Crystals that contain hafnium: minimum optical phonon frequency and elastic constant C11

This table covers 15 crystals that contain hafnium. For each crystal it gives the minimum optical phonon frequency and elastic constant C11. The values come from calculations with MACE-MPA-0 in MACE.

| crystal | min. optical phonon at Γ (cm⁻¹) | C11 (GPa) |
|---|---|---|
| ZrHf4C4O (R3m) | 69.00 | 495 |
| ZrHf2MoO8 (P-42m) | 32.06 | 454 |
| Hf2NbCr2N5 (R3m) | 79.92 | 398 |
| HfVO4 (R-3m) | 94.82 | 391 |
| Zr2HfNbO8 (I-42m) | 92.41 | 385 |
| HfMoSi4 (P4/mmm) | 119.84 | 328 |
| HfGeN2 (P4/mmm) | -288.26 | 327 |
| Ba2HfTiO6 (P4/mmm) | -286.09 | 299 |
| Ba2ZrHfO6 (P4/mmm) | 80.12 | 294 |
| Ba2HfRuO6 (Fm-3m) | 112.75 | 290 |
| Hf2RuC (P6_3/mmc) | 35.21 | 271 |
| Hf3Ru3BiAs2 (P3) | 38.72 | 263 |
| La2MgHfO6 (R3) | 71.21 | 246 |
| HfNiBi2O6 (R3) | 75.82 | 204 |
| BaHfN2 (R3m) | 61.48 | 138 |

Sort the crystals by minimum optical phonon frequency. The elastic constant C11 then follows no clear trend. No crystal in the table has a minimum optical phonon frequency above that of HfMoSi4, which is 119.84 cm⁻¹. No crystal has one below that of HfGeN2, which is -288.26 cm⁻¹. Check the phonon table for negative frequencies. Each one stands for an imaginary frequency. Their presence means that this form of the structure is not stable.